For 8 crystals of space group Pmm2 we calculated the Fermi velocity and density of states near the Fermi level with LDA, using SIESTA 5.4.2. The results are collected in the table below. The geometries were taken from earlier relaxations performed with PBEsol.

| crystal | mean Fermi velocity (×10⁵ m/s) | DOS within 0.2 eV of the Fermi level (states/eV per atom) |
|---|---|---|
| HgPbSeS | 6.040 | 0.2 |
| NiIrSi2 | 5.463 | 0.3 |
| NbMoN2 | 4.644 | 0.4 |
| CoNiSi2 | 3.268 | 0.5 |
| NbWC2 | 3.725 | 0.6 |
| VWC2 | 3.066 | 0.7 |
| TiWC2 | 2.669 | 0.8 |
| MnCoNiPt | 1.942 | 1.4 |

Crystals with a higher Fermi velocity generally have a lower density of states near the Fermi level. This tendency is not without exceptions. NbWC2 has a higher Fermi velocity than CoNiSi2 (3.725 ×10⁵ m/s against 3.268 ×10⁵ m/s), yet its density of states near the Fermi level is higher (0.6 states/eV per atom against 0.5 states/eV per atom).